## Crystals of three elements: calculated mean nearest-neighbour distance, Fermi velocity and density

This table lists 6 crystals of three elements together with their mean nearest-neighbour distance, Fermi velocity and density, each computed with LDA as implemented in SIESTA 5.4.2.

```
crystal	mean nearest-neighbour distance (Å)	mean Fermi velocity (×10⁵ m/s)	density (g/cm³)
AuSbTe2 (R3m)	2.8659	8.78	9.08
ZnSiSb2 (P3m1)	2.5753	4.15	5.15
Al2RhRu (P4/mmm)	2.5578	5.71	8.31
CoSnSb2 (R3m)	2.5170	4.02	6.47
Sn2NCl (P-4m2)	2.3652	4.28	5.71
Si2GeC (R3m)	2.0222	8.10	3.99
```

Across the table, the density spans from 3.99 g/cm³ in Si2GeC up to 9.08 g/cm³ in AuSbTe2. A higher density is, for the most part, accompanied by a larger mean nearest-neighbour distance. Comparing CoSnSb2 with ZnSiSb2 illustrates a departure from the trend. With a density of 6.47 g/cm³ against 5.15 g/cm³, CoSnSb2 might be expected to follow the pattern, yet its mean nearest-neighbour distance of 2.5170 Å is smaller than the 2.5753 Å found for ZnSiSb2.